The table summarizes the refractive index and band gap computed for 7 crystals that contain silicon, using the EV93 method as implemented in VASP 6.6.1. The crystal structures were not relaxed in these calculations but taken from a prior relaxation with HSE06. Unlike the other quantities, the mean atomic mass is fixed by the chemical formula and requires no calculation.

```
crystal            long-wavelength refractive index  band gap (eV)  mean atomic mass (u)
Si3SnO8 (P3m1)                                 1.45            3.5                  27.6
Y2CdSiO6 (R-3)                                 2.05            4.0                  41.4
In2CdSiO6 (R-3)                                2.08            1.7                  46.6
SiSn3O8 (P3m1)                                 1.53            2.3                  42.7
Lu2CdSiO6 (R-3)                                2.03            3.6                  58.6
SnSiO4 (P6_3mc)                                1.47            3.3                  35.1
Ca2SiGeO6 (Fm-3m)                              1.97            2.5                  27.7
```

In most cases, the mean atomic mass is higher where the refractive index is higher. This tendency is not followed by Y2CdSiO6 and SiSn3O8. Although the refractive index of Y2CdSiO6 is higher (2.05 against 1.53), its mean atomic mass of 41.4 u is lower than the 42.7 u of SiSn3O8. Similar refractive indices are obtained for Y2CdSiO6 and Lu2CdSiO6 (2.05 against 2.03), whereas their mean atomic masses are clearly distinct (41.4 u against 58.6 u).